### Crystals of three elements: formation energy, mean nearest-neighbour distance and band gap

The table below lists the formation energy, mean nearest-neighbour distance and band gap of 9 crystals of three elements, all calculated at the LDA level with ABINIT 10.8.3.

```
crystal      structure  formation energy (eV/atom)  mean nearest-neighbour distance (Å)  band gap (eV)
HfSiO4            Cmmm                       -3.39                                 1.83            1.9
ZrGeO4          I4_1/a                       -2.96                                 1.82            4.0
Sr3ZnO4          Pm-3m                       -2.53                                 2.45            0.0
AlGa3O6             R3                       -2.52                                 1.88            3.7
TiMoN2           P-6m2                       -1.48                                 2.12            0.0
CaAuBi    half-Heusler                       -0.79                                 2.93            0.0
BaSr2Hg3         P-3m1                       -0.61                                 3.33            0.0
HfZnAu2        Heusler                       -0.51                                 2.78            0.0
In2SbAs          P-4m2                       -0.12                                 2.69            0.0
```

On the whole, crystals with a larger mean nearest-neighbour distance have a smaller band gap, though the tendency is not without exceptions. The tendency does not hold for AlGa3O6 and HfSiO4. Although the mean nearest-neighbour distance of AlGa3O6 is larger (1.88 Å as against 1.83 Å), its band gap of 3.7 eV is larger than the 1.9 eV of HfSiO4. The extremes of mean nearest-neighbour distance are found in BaSr2Hg3 (3.33 Å) and ZrGeO4 (1.82 Å). A similar mean nearest-neighbour distance does not guarantee a similar band gap: HfSiO4 (1.83 Å) and ZrGeO4 (1.82 Å) have band gaps of 1.9 eV and 4.0 eV respectively.